**Calculated density and volume per atom: crystals that contain hafnium**

The table below collects the density and volume per atom for 13 crystals that contain hafnium, computed with PET-OMat-S+D3(BJ) in UPET. As for the mean atomic mass, that's read straight off the formula rather than computed.

| crystal | structure | mean atomic mass (u) | density (g/cm³) | volume per atom (Å³) |
|---|---|---|---|---|
| ZrHfO4 | Pmmn | 55.6 | 8.27 | 11.17 |
| ZrHfP2Cl2 | Pm | 67.1 | 4.92 | 22.64 |
| Zr2HfSiO8 | C2/m | 43.1 | 6.26 | 11.43 |
| HfSi2N4 | Pm | 41.5 | 5.66 | 12.17 |
| HfPdSi | Pnma | 104.3 | 11.01 | 15.74 |
| Hf2TiS6 | C2/m | 66.4 | 5.37 | 20.54 |
| Zr2HfSe6 | R-3 | 92.8 | 6.33 | 24.35 |
| ZrHfN2Cl2 | C2/m | 61.4 | 6.01 | 16.97 |
| BaSrHf2O6 | Fm-3m | 67.8 | 7.88 | 14.28 |
| Hf2TiS6 | P-3m1 | 66.4 | 5.37 | 20.51 |
| HfO2 | P4_2/mnm | 70.2 | 9.30 | 12.53 |
| HfSnSeS3 | P3m1 | 78.7 | 5.70 | 22.92 |
| ZrHfO4 | P2_1 | 55.6 | 7.94 | 11.63 |

Of all the crystals here, Zr2HfSe6 gives the largest volume per atom, 24.35 Å³, and ZrHfO4 (Pmmn) the smallest volume per atom, 11.17 Å³. Broadly, crystals with a larger volume per atom also have a higher mean atomic mass, though not every pair follows this. Not every pair fits. With 22.64 Å³, ZrHfP2Cl2 has a larger volume per atom than HfPdSi (15.74 Å³), and still its mean atomic mass of 67.1 u is lower than that of HfPdSi, 104.3 u.